## The bulk modulus and shear modulus of crystals that contain magnesium

For 10 crystals that contain magnesium, the bulk modulus and shear modulus were calculated with PET-OMat-S in UPET 0.3.1. The values are collected in the following table.

\begin{tabular}{lrr}
\hline
crystal & bulk modulus (GPa) & shear modulus (GPa) \\
\hline
KNdMgHg (F-43m) & 25.72 & 11.38 \\
La12Mg2InPb (P1) & 31.13 & 13.75 \\
MgZnCd2Te4 (Pmm2) & 36.05 & 14.14 \\
Mg4SiSn3As8 (P3m1) & 42.76 & 15.40 \\
MgCd2SeS2 (P3m1) & 49.95 & 16.94 \\
Mg4ZnCdAs4 (P-4m2) & 57.57 & 28.84 \\
NaMgVO4 (Cmcm) & 82.27 & 41.54 \\
Mg3ZnC4N8 (R-3m) & 92.27 & 29.22 \\
Mg2ZnN2 (I4/mmm) & 107.46 & 59.46 \\
MgCuO2 (Pmn2\_1) & 121.77 & 31.12 \\
\hline
\end{tabular}

The table shows a tendency for the shear modulus to be higher in crystals whose bulk modulus is higher. Mg3ZnC4N8 and NaMgVO4 run against this tendency. Mg3ZnC4N8 has the higher bulk modulus of the two (92.27 GPa and 82.27 GPa), while its shear modulus is lower (29.22 GPa and 41.54 GPa). The highest shear modulus in the table belongs to Mg2ZnN2 (59.46 GPa), the lowest to KNdMgHg (11.38 GPa). Calculations of this kind do not show whether all of these crystals can be made, and some of them exist only on paper.